### Computed values of band gap, mean nearest-neighbour distance and layer spacing: sheets that contain germanium

This table contains calculated band gap, mean nearest-neighbour distance and layer spacing for 9 sheets that contain germanium. Method: r2SCAN+rVV10. Program: unnamed code.

```
crystal                   form  band gap (eV)  mean nearest-neighbour distance (Å)  layer spacing (Å)
ZnGeSn2O4             2 layers            1.4                               2.0137             4.7775
Ge2SnSe3S3            3 layers            0.3                               2.4952             6.0903
MnGeTe3               2 layers            0.0                               2.5962             6.8755
Ge2Te3                4 layers            0.0                               2.6128             7.0825
ScGe2SbS5   parallel, S over S            0.0                               2.6247            16.0417
GeSnI2Br2             3 layers            1.9                               2.9224             6.7083
Y2GeI2                3 layers            0.4                               2.9924            10.5071
GeBi2Te4              2 layers            0.9                               3.0122            14.2678
GeSnBi4Te8            2 layers            0.8                               3.0392            14.0813
```

A larger layer spacing mostly goes with a larger mean nearest-neighbour distance in this set. An exception is Ge2Te3: its layer spacing is larger than that of GeSnI2Br2 (7.0825 Å against 6.7083 Å), but its mean nearest-neighbour distance is smaller (2.6128 Å against 2.9224 Å).